Table of Poisson's ratio, Young's modulus and minimum optical phonon frequency for crystals that contain zinc

Calculations with vdW-DF-C09 in SIESTA gave the Poisson's ratio, Young's modulus and minimum optical phonon frequency of 10 crystals that contain zinc. The table shows the results. The column for mean atomic mass does not come from the calculations. It is taken from the formula.

| crystal | Poisson's ratio | mean atomic mass (u) | Young's modulus (GPa) | min. optical phonon at Γ (cm⁻¹) |
|---|---|---|---|---|
| ZnO (wurtzite) | 0.4191 | 40.7 | 75.4 | 52.2 |
| Zn2AsI (R3m) | 0.3442 | 83.1 | 38.8 | 49.3 |
| Zn2TeSe (P3m1) | 0.3413 | 84.3 | 61.6 | 45.6 |
| Li2ZnSnS4 (I-42m) | 0.3223 | 40.8 | 50.3 | 90.3 |
| ZnNiBi2 (P-3m1) | 0.3142 | 135.5 | 88.8 | 84.0 |
| ScZnGe (P-62m) | 0.3107 | 61.0 | 103.6 | 87.9 |
| ZnCl2 (R-3m) | 0.2674 | 45.4 | 47.1 | 139.1 |
| Sc2Zn2S5 (P-3m1) | 0.2563 | 42.3 | 89.0 | 51.2 |
| LiZnN (half-Heusler) | 0.2091 | 28.8 | 282.4 | 397.6 |
| LiZnP (half-Heusler) | 0.1869 | 34.4 | 133.2 | 236.1 |

In this table, the Poisson's ratio of ZnO is the highest, at 0.4191. That of LiZnP is the lowest, at 0.1869. There is an inverse trend between the minimum optical phonon frequency and the Poisson's ratio. Crystals with a higher minimum optical phonon frequency mostly show a lower Poisson's ratio. Li2ZnSnS4 and Sc2Zn2S5 go against this trend. Li2ZnSnS4 has the higher minimum optical phonon frequency of the two, 90.3 cm⁻¹ against 51.2 cm⁻¹. Yet its Poisson's ratio is higher: 0.3223 against 0.2563. ZnO likewise goes against the tendency when set beside Zn2TeSe. Its minimum optical phonon frequency of 52.2 cm⁻¹ exceeds the 45.6 cm⁻¹ of Zn2TeSe. However, the Poisson's ratio of ZnO is higher: 0.4191, against 0.3413 for Zn2TeSe.